This table gives calculated values of the minimum optical phonon frequency, transverse speed of sound and lattice parameter a for 13 crystals of space group R3m that contain molybdenum, with every calculation done in UPET at the PET-OMAD-S level.

```
crystal    min. optical phonon at Γ (cm⁻¹)  transverse speed of sound (km/s)  a (Å)
TiMoCN                               191.0                               4.7  3.006
NaMoSO                               165.4                               3.1  3.061
ZrMoCN                               164.3                               4.2  3.155
MoSiC2                               147.1                               3.9  3.088
TiVMoC2                              135.1                               3.9  2.993
TaMoN                                134.9                               2.8  2.963
W3Mo4                                130.2                               2.7  4.443
Ti2Mo2CN3                            115.8                               4.3  3.002
Hf2TiMoN4                            101.4                               3.2  3.122
HfVMoC2                               99.2                               3.2  3.078
TaVMoC2                               89.3                               3.2  3.025
Mo2Si5C7                              62.8                               4.8  3.084
Nb3WMo3                               38.2                               1.8  3.068
```

Of all the crystals in the table, Mo2Si5C7 has the highest transverse speed of sound at 4.8 km/s, while Nb3WMo3 has the lowest transverse speed of sound at 1.8 km/s. Comparing the minimum optical phonon frequency with the transverse speed of sound, no clear relation between the two can be seen for these crystals.